For 10 crystals with the Heusler structure, SIESTA 5.4.2 calculations at the optB88-vdW level give the Fermi velocity and density shown below.

| crystal | mean Fermi velocity (×10⁵ m/s) | density (g/cm³) |
|---|---|---|
| TiAlCu2 | 4.9 | 6.2 |
| TiMnCo2 | 2.8 | 7.4 |
| TiCo2Sn | 2.7 | 8.4 |
| Ni2CuSn | 6.1 | 9.2 |
| NbAlW2 | 4.4 | 12.4 |
| Al2PtIr | 5.3 | 12.7 |
| BePt2Si | 7.3 | 13.4 |
| BePt2Ge | 5.9 | 13.8 |
| BeGaPt2 | 7.6 | 14.0 |
| BeAgPt2 | 10.3 | 14.4 |

A higher Fermi velocity tends to go with a higher density. Compare TiAlCu2 with TiCo2Sn. With 4.9 ×10⁵ m/s, TiAlCu2 has the higher Fermi velocity (against 2.7 ×10⁵ m/s), yet its density of 6.2 g/cm³ is lower than the 8.4 g/cm³ of TiCo2Sn.